**Screening results: band gap and ionisation energy for films with (010) faces**

This table brings together the band gap and ionisation energy of 10 films with (010) faces. The numbers come from calculations with HSE06 in VASP 6.6.1. The geometries used here come from an earlier relaxation with PBEsol.

| crystal | crystal structure | film | band gap (eV) | ionisation energy (eV) |
|---|---|---|---|---|
| Mg5Se2S3(010) | Cm | 4.1 Å | 4.3 | 7.268 |
| KHS(010) | P2_1/m | 9.7 Å | 4.2 | 5.687 |
| CrF2(010) | P2_1/c | 4.6 Å | 2.7 | 6.493 |
| V2O5(010) | Pmmn | 11.5 Å | 2.6 | 7.630 |
| LiAg2Br3(010) | Cmmm | 8.4 Å | 2.3 | 5.777 |
| Si4GeSn(010) | Cm | 6.0 Å, H-capped | 2.2 | 5.230 |
| Al6As5P(010) | Cm | 18.0 Å | 1.6 | 5.851 |
| Cu2SnS3(010) | Cc | 17.2 Å | 0.9 | 5.622 |
| Sb2Te2Se(010) | C2/m | 8.4 Å | 0.8 | 4.980 |
| Ba2Sn(010) | Pnma | 11.1 Å | 0.5 | 2.520 |

Among these crystals, Mg5Se2S3(010) has the largest band gap, at 4.3 eV, while Ba2Sn(010) has the smallest band gap, at 0.5 eV. Crystals with a larger band gap mostly have a higher ionisation energy as well, though the trend is not strict. An exception to this trend shows up with KHS(010) and V2O5(010). Although KHS(010) has the larger band gap of the two (4.2 eV against 2.6 eV), its ionisation energy is lower, at 5.687 eV against 7.630 eV. Splitting the table helps here: crystals that contain tin (3 of them) average 1.2 eV in band gap, the remaining ones 2.6 eV.